This table records the calculated elastic constant C13, Young's modulus, transverse speed of sound and basal-plane Drude plasma energy for 7 crystals that contain gallium. All calculations were done with r2SCAN in the unnamed code.

| crystal | C13 (GPa) | Young's modulus (GPa) | transverse speed of sound (km/s) | basal-plane Drude plasma energy (eV) |
|---|---|---|---|---|
| BaAlGa (P-6m2) | 16 | 68.5 | 2.555 | 3.3 |
| YTiGa (P4/nmm) | 46 | 110.0 | 2.871 | 2.9 |
| TaGa3 (I4/mmm) | 69 | 224.8 | 2.954 | 2.4 |
| GaCuAg (P3m1) | 74 | 70.0 | 1.684 | 8.8 |
| TiGa2Ag (I-4m2) | 77 | 117.8 | 2.431 | 4.5 |
| LaGa3Rh (I4mm) | 81 | 86.7 | 2.062 | 5.4 |
| Ta3GaRu2 (P4/mmm) | 134 | 209.0 | 2.371 | 4.8 |

Sorted by transverse speed of sound, the crystals stood in exactly the reverse order of that by basal-plane Drude plasma energy, without exception. The basal-plane Drude plasma energy ranged from 2.4 eV for TaGa3 to 8.8 eV for GaCuAg, so these two crystals had the lowest and the highest basal-plane Drude plasma energy in the set.